The table below covers 9 films with (0001) faces. For each one it gives the ionisation energy and band gap as I computed them with r2SCAN in VASP.

```
crystal	crystal structure	film	ionisation energy (eV)	band gap (eV)
Sn(0001)	P6_3/mmc	15.1 Å, H-capped	4.59	0.2
Ga2O3(0001)	R-3c	9.0 Å	7.02	3.5
ScInO3(0001)	R-3	4.8 Å	5.52	2.6
Y2O3(0001)	P-3m1	17.4 Å	6.57	4.8
Si3As3N(0001)	P6_3/m	3.8 Å	6.02	2.4
GeO2(0001)	P3_221	11.4 Å	8.71	4.2
Na3Bi(0001)	P6_3/mmc	4.8 Å	2.81	0.6
Pr2O3(0001)	P-3m1	5.9 Å	3.76	0.5
Si3N4(0001)	P6_3/m	7.3 Å	5.95	2.4
```

GeO2(0001) has the highest ionisation energy in the table at 8.71 eV, and Na3Bi(0001) has the lowest ionisation energy at 2.81 eV. In general, the ionisation energy and the band gap go up together here. Where the ionisation energy is higher, the band gap tends to be larger too. One case that doesn't fit is Sn(0001) compared with Na3Bi(0001). The ionisation energy of Sn(0001) is 4.59 eV and that of Na3Bi(0001) is 2.81 eV, but the band gap of Sn(0001) (0.2 eV) is smaller than the 0.6 eV of Na3Bi(0001).